Indium-doped crystals compared by change in volume per atom, distance to the site's neighbours and density of states near the Fermi level

r2SCAN+SOC calculations in the unnamed code gave the change in volume per atom, distance to the site's neighbours and density of states near the Fermi level listed here for 12 indium-doped crystals.

```
crystal     crystal structure                      defect  change in volume (%)  mean distance to neighbours (Å)  DOS within 0.4 eV of the Fermi level (states/eV per atom)
AlCo                CsCl type  In-doped, cell of 32 atoms                  2.10                            2.522                                                      0.477
HfTiSiC                    Pm  In-doped, cell of 32 atoms                  2.07                            2.715                                                      0.412
Ba3Al3Ga2            P6_3/mmc  In-doped, cell of 32 atoms                  1.27                            2.855                                                      0.405
Ti3WSi8                  Amm2  In-doped, cell of 36 atoms                  1.67                            2.636                                                      0.360
Ta2GaC               P6_3/mmc  In-doped, cell of 32 atoms                  1.22                            2.996                                                      0.346
Pd5SnP                 P4/mmm  In-doped, cell of 28 atoms                 -0.19                            2.851                                                      0.345
Cu3Au              Cu3Au type  In-doped, cell of 32 atoms                  0.81                            2.669                                                      0.299
MnAl12                   Im-3  In-doped, cell of 26 atoms                  1.99                            2.852                                                      0.289
TaC                 rock salt  In-doped, cell of 54 atoms                  0.71                            2.296                                                      0.272
Li4Ag2PbBi                R3m  In-doped, cell of 32 atoms                  2.35                            2.955                                                      0.174
TaAl3                  I4/mmm  In-doped, cell of 36 atoms                  1.15                            2.871                                                      0.167
RuSi                CsCl type  In-doped, cell of 32 atoms                  1.97                            2.631                                                      0.138
```

Here density of states near the Fermi level and change in volume per atom vary without a clear connection. In-doped Ta2GaC and In-doped Pd5SnP have nearly the same density of states near the Fermi level (0.346 states/eV per atom, 0.345 states/eV per atom) but clearly different changes in volume per atom (1.22 %, -0.19 %). Of all entries, In-doped AlCo has the highest density of states near the Fermi level, at 0.477 states/eV per atom, while In-doped RuSi has the lowest, at 0.138 states/eV per atom.